Table of bulk modulus and shear modulus for crystals that contain antimony

Listed below are the bulk modulus and shear modulus of 9 crystals that contain antimony. All values were calculated with PET-OMAD-S using UPET.

```
crystal        structure  bulk modulus (GPa)  shear modulus (GPa)
ReSb4                P-1               80.22                 36.1
Ga2In5SbAs6          R3m               52.15                 24.8
AlIn7Sb3As2P3         Pm               52.96                 24.3
Al3GaSb3P           Amm2               55.64                 28.3
AlGa2InSbAs3        Pmm2               56.69                 28.9
Cu2BiSb            P-6m2               80.41                 31.8
Li2YSbTeSe3           Pm               38.81                 20.9
Cs2AgSbI6         P4/mmm               19.46                  9.0
Al2Ga3Sb4As          R3m               51.37                 28.0
```

The bulk modulus mostly increases along with the shear modulus. Al2Ga3Sb4As does not follow this tendency. Compared with AlIn7Sb3As2P3, it has the higher shear modulus (28.0 GPa against 24.3 GPa), but the lower bulk modulus (51.37 GPa against 52.96 GPa). The shear modulus ranges from 9.0 GPa for Cs2AgSbI6 to 36.1 GPa for ReSb4.

Calculations of this kind do not establish that every crystal listed can be synthesised, and some are known only as hypothetical structures.